# Crystals that contain zirconium compared by density and volume per atom

We calculated the density and volume per atom of 14 crystals that contain zirconium. The method was LDA, and the runs were done in CP2K 2026.2. The mean atomic mass is not a calculated result. It follows directly from the formula.

```
crystal      structure  density (g/cm³)  mean atomic mass (u)  volume per atom (Å³)
ZrSi3O8           P3m1              2.2                    25                 19.49
Zr3Si3N8            Pm              4.2                    34                 13.21
ZrSi         NiAs type              5.0                    60                 19.65
Zr3N4            I-43d              5.1                    47                 15.25
ZrMn2SnO6           R3              6.1                    42                 11.40
ZrSnO4          I4_1/a              6.8                    46                 11.07
ZrAs          P6_3/mmc              7.1                    83                 19.46
Zr2CN               Pm              7.2                    52                 12.00
Zr2SeC        P6_3/mmc              7.3                    68                 15.65
Zr2Ga           I4/mcm              7.3                    84                 19.15
Zr10SiSb6As      P-31m              8.0                    97                 20.09
ZrTi2Pb3O9        Pmm2              8.2                    64                 12.88
Zr2TiPb3O9        Cmmm              8.3                    66                 13.21
ZrTiSnPb3O9         Pm              8.6                    68                 13.14
```

The density and the mean atomic mass tend to move together. A higher density usually comes with a higher mean atomic mass. There can be exceptions. Compare ZrTi2Pb3O9 with ZrAs. The density is 8.2 g/cm³ for ZrTi2Pb3O9 and 7.1 g/cm³ for ZrAs. The mean atomic mass is 64 u for ZrTi2Pb3O9 and 83 u for ZrAs. So here the trend breaks, since the mean atomic mass of ZrTi2Pb3O9 is lower. ZrAs has the heavier atoms, yet it is less dense than ZrTi2Pb3O9. The reason is that its atoms take up more room. Its volume per atom is 19.46 Å³, against 12.88 Å³ for ZrTi2Pb3O9. Density is mean atomic mass over volume per atom. So the extra volume outweighs the extra mass.